Calculated mean nearest-neighbour distance and surface energy of films with (110) faces that contain oxygen

The following table holds the mean nearest-neighbour distance and surface energy of 16 films with (110) faces that contain oxygen. All values come from calculations with SevenNet-l3i5 in SevenNet 0.13.0.

```
crystal           crystal structure    film  mean nearest-neighbour distance (Å)  surface energy (J/m²)
MgZnCd2S2O2(110)               Amm2   7.0 Å                               2.0735                  0.626
MgZnO2(110)                  P4/mmm   6.4 Å                               2.1269                  0.686
Y2Si2O7(110)                   C2/m   5.4 Å                               1.7484                  1.045
BeO(110)                   P4_2/mnm   4.9 Å                               1.5460                  1.273
Li2GeO3(110)                 Cmc2_1   4.8 Å                               1.7867                  0.872
Ca2Ge3O8(110)                  C2/m  10.3 Å                               1.9018                  0.805
NaAgO(110)             half-Heusler   6.0 Å                               2.2226                  0.398
In2Ge2O7(110)                  C2/m  16.0 Å                               1.8405                  0.763
WSnO4(110)                   I4_1md   9.5 Å                               1.9076                  1.317
Li2O(110)              antifluorite  14.7 Å                               1.9864                  0.896
TiO2(110)                  I4_1/amd   6.7 Å                               1.8550                  1.201
MgO(110)                  rock salt   7.4 Å                               2.0592                  2.078
CaSO4(110)                    F-43m   9.1 Å                               1.5880                  0.421
MgZn2O3(110)                 Cmc2_1   9.7 Å                               1.9425                  1.041
BaO(110)                  rock salt   6.0 Å                               2.6909                  0.915
IrO2(110)                  I4_1/amd   6.8 Å                               1.9465                  1.166
```

MgO(110) has the highest surface energy in the table (2.078 J/m²), and NaAgO(110) has the lowest surface energy (0.398 J/m²). For these crystals, knowing the surface energy tells us little about the mean nearest-neighbour distance.